## Films with (0001) faces: surface energy and mean nearest-neighbour distance

The table lists the surface energy and mean nearest-neighbour distance of 7 films with (0001) faces. All values were calculated with CHGNet 0.3.0+D3(BJ) in the chgnet package.

| crystal | crystal structure | film | surface energy (J/m²) | mean nearest-neighbour distance (Å) |
|---|---|---|---|---|
| Te(0001) | P3_121 | 8.0 Å | 0.2 | 2.8702 |
| Ga2Se3(0001) | P6_122 | 6.4 Å | 0.2 | 2.4126 |
| In2O3(0001) | R-3c | 7.4 Å | 1.1 | 2.0865 |
| LiNbO3(0001) | R-3 | 4.7 Å | 0.5 | 1.9025 |
| Ga2O3(0001) | R-3c | 4.5 Å | 0.9 | 1.8387 |
| Ge3N4(0001) | P6_3/m | 4.6 Å | 1.7 | 1.8068 |
| Si3N4(0001) | P6_3/m | 5.8 Å | 2.6 | 1.6718 |

There is a negative tendency. Where the mean nearest-neighbour distance is larger, the surface energy is mostly lower. An exception: In2O3(0001) has a larger mean nearest-neighbour distance than LiNbO3(0001) (2.0865 Å against 1.9025 Å). Its surface energy is higher all the same (1.1 J/m² against 0.5 J/m²).